Crystals of space group C2, calculated transverse speed of sound, effective hole mass and Young's modulus

The table lists the transverse speed of sound, effective hole mass and Young's modulus of 6 crystals of space group C2, calculated with PBEsol in Quantum ESPRESSO.

```
crystal    transverse speed of sound (km/s)  hole mass (mₑ)  Young's modulus (GPa)
Al4N3F3                                5.17            1.85                    237
GeC3O8                                 4.58            2.06                    181
ScInSi2O7                              3.98            2.25                    177
YScSi2O7                               4.11            2.33                    167
AlAgAs2P2                              2.43            0.54                     72
Si2GeSnO8                              2.53            3.37                     44
```

Crystals with a higher transverse speed of sound tend to have a higher Young's modulus. The tendency does not hold for YScSi2O7 and ScInSi2O7. Although YScSi2O7 has the higher transverse speed of sound, 4.11 km/s compared with 3.98 km/s, its Young's modulus of 167 GPa is lower than the 177 GPa of ScInSi2O7. The transverse speed of sound ranges from 2.43 km/s for AlAgAs2P2 to 5.17 km/s for Al4N3F3.